The rows hold 10 crystals that contain thallium. Their density of states near the Fermi level and formation energy are calculated values, obtained with PBEsol in GPAW. The mean atomic mass is not a calculated result. It follows from the formula.

| crystal | DOS within 0.2 eV of the Fermi level (states/eV per atom) | formation energy (eV/atom) | mean atomic mass (u) |
|---|---|---|---|
| TlAuBi2 (P4/mmm) | 0.520 | 0.1030 | 204.8 |
| Lu3TlC (Pm-3m) | 0.112 | -0.5678 | 148.3 |
| TlAs (CsCl type) | 0.598 | 0.3001 | 139.7 |
| TlAuAs2 (P4/mmm) | 0.397 | 0.1840 | 137.8 |
| TlAgSe2 (P3m1) | 0.270 | -0.1095 | 117.5 |
| TlNi2Se2 (I4/mmm) | 0.925 | -0.2582 | 95.9 |
| LiTlGe (P6_3mc) | 0.177 | -0.0762 | 94.6 |
| LiTlNi2 (P6_3/mmc) | 0.616 | 0.0491 | 82.2 |
| Sc3TlB (Pm-3m) | 0.869 | -0.3997 | 70.0 |
| Cr4GaTlC2 (P-6m2) | 1.015 | -0.0193 | 63.3 |

No clear link between formation energy and mean atomic mass appears here. The highest formation energy belongs to TlAs (0.3001 eV/atom), and the lowest formation energy to Lu3TlC (-0.5678 eV/atom).